# Results for crystals that contain germanium: volume per atom and density

I ran r2SCAN calculations in GPAW for 12 crystals that contain germanium, and the table gives the resulting volume per atom and density.

| crystal | structure | volume per atom (Å³) | density (g/cm³) |
|---|---|---|---|
| SrGeTeS6 | P-31m | 24.9 | 3.6 |
| Ge2SnS3 | Cm | 22.7 | 4.4 |
| Sc2GeTe2Se2 | I-4m2 | 26.1 | 5.2 |
| GeSn2C | P-4m2 | 21.8 | 6.1 |
| GeSnTe2 | R-3m | 29.2 | 6.3 |
| GeSnN2 | Ima2 | 13.9 | 6.5 |
| Zr4Ag4Si5Ge3 | I-42m | 17.4 | 6.9 |
| Zr2Ge3Pb4C3 | P3m1 | 22.6 | 7.7 |
| TiRuGe | P-62m | 14.9 | 8.2 |
| Ru2SiGe | P2_1 | 13.7 | 9.2 |
| W2Si3Ge | Cm | 13.9 | 10.5 |
| CoPt3Si3Ge | Pm | 14.5 | 11.4 |

Crystals with a larger volume per atom mostly had a lower density. GeSnTe2 and Ge2SnS3 did not fit this. The volume per atom of GeSnTe2 was larger (29.2 Å³ against 22.7 Å³), but its density was higher, 6.3 g/cm³ against 4.4 g/cm³. GeSnTe2 came out denser than Ge2SnS3 even though it had the larger volume per atom. This was because its atoms were heavier on average, 112 u against 60 u, and density is the mean atomic mass divided by the volume per atom. Similar volume per atom did not mean similar density here: Ge2SnS3 and Zr2Ge3Pb4C3 had 22.7 Å³ and 22.6 Å³, but 4.4 g/cm³ and 7.7 g/cm³.